### Computed elastic constant C44, minimum optical phonon frequency and elastic constant C11 of crystals of four elements

We consider 18 crystals of four elements. Their elastic constant C44, minimum optical phonon frequency and elastic constant C11 were computed in SevenNet at the SevenNet-0 level and are listed below. One column differs in kind. The mean atomic mass follows from the formula and is not a calculated result.

| crystal | C44 (GPa) | min. optical phonon at Γ (cm⁻¹) | C11 (GPa) | mean atomic mass (u) |
|---|---|---|---|---|
| La2MnCoSi2 (P-4m2) | 20.1 | 65.28 | 102.07 | 74.64 |
| Ti2ZnNiO6 (R3) | 40.8 | 125.81 | 263.77 | 31.58 |
| ScAl2RuO6 (R3) | 73.1 | 153.80 | 308.53 | 29.60 |
| YScInN3 (P3m1) | 64.8 | 101.45 | 262.05 | 48.45 |
| AlCoAgRu (F-43m) | 4.7 | 82.22 | 103.48 | 73.71 |
| GaIn2Sb2As (P3m1) | 12.8 | 36.95 | 55.73 | 102.97 |
| MgSc4ZnO8 (F-43m) | 74.6 | 118.25 | 205.28 | 28.39 |
| AlGaCoRu (P4mm) | 72.7 | 109.69 | 258.13 | 64.18 |
| AlGa2Sb2As (I-4m2) | 3.3 | 32.93 | 46.75 | 80.81 |
| K2NbSbO6 (P4/mmm) | 90.7 | -174.74 | 334.79 | 38.89 |
| LaNbSn2O6 (R-3) | 38.3 | -59.05 | 93.68 | 56.52 |
| CsNaPb2F6 (R3) | 14.0 | 44.55 | 43.30 | 68.43 |
| In2CuPSe2 (I-4m2) | 25.0 | 48.50 | 86.82 | 80.35 |
| La2ScAlO6 (Fm-3m) | 59.1 | -214.68 | 302.94 | 44.58 |
| Co2Ni2RuSi10 (I4mm) | 25.7 | 47.43 | 170.86 | 41.14 |
| NaFe4BiO8 (R3m) | 16.7 | 95.75 | 169.27 | 41.67 |
| ZnBe2Cd2Te5 (R3m) | 10.9 | 22.08 | 64.70 | 94.62 |
| HfZn2SnO6 (R3) | 67.0 | 78.54 | 285.93 | 52.40 |

On the whole, the elastic constant C11 is higher where the elastic constant C44 is higher. This is a tendency, not a law. Compare MgSc4ZnO8 and La2ScAlO6. The elastic constant C44 of MgSc4ZnO8 is higher, at 74.6 GPa against 59.1 GPa. Yet its elastic constant C11 is lower: 205.28 GPa against 302.94 GPa. The same holds for LaNbSn2O6 and NaFe4BiO8. The elastic constant C44 of LaNbSn2O6 is 38.3 GPa, and that of NaFe4BiO8 is 16.7 GPa. Thus LaNbSn2O6 has the higher elastic constant C44. Its elastic constant C11 of 93.68 GPa is nevertheless lower than the 169.27 GPa of NaFe4BiO8.

Negative values in this phonon table should be read as imaginary frequencies. Where such a frequency appears, the structure is not stable in the form given.